The minimum direct gaps shown here were obtained from HSE12s calculations in VASP for 6 crystals that contain tellurium. The crystal structures used here had been relaxed beforehand with HSE06. The mean atomic mass followed from the formula and was therefore not one of the calculated results.

| crystal | mean atomic mass (u) | minimum direct gap (eV) |
|---|---|---|
| SrGeTeO6 (P312) | 42.65 | 5.780 |
| Zn2BeTeSe2 (P3m1) | 70.89 | 2.455 |
| AlCuTe2 (I-42d) | 86.43 | 2.350 |
| Zn2Cd3Te3S2 (R3m) | 91.49 | 0.857 |
| ZnTe (wurtzite) | 96.49 | 2.321 |
| Ag2HgSiTeSe3 (Cm) | 101.12 | 0.966 |

Of all the crystals in the table, SrGeTeO6 had the largest minimum direct gap (5.780 eV), and Zn2Cd3Te3S2 had the smallest minimum direct gap (0.857 eV). Crystals with a higher mean atomic mass tended to have a smaller minimum direct gap. An exception to this was ZnTe: its mean atomic mass (96.49 u) was higher than that of Zn2Cd3Te3S2 (91.49 u), but its minimum direct gap (2.321 eV) was larger than that of Zn2Cd3Te3S2 (0.857 eV).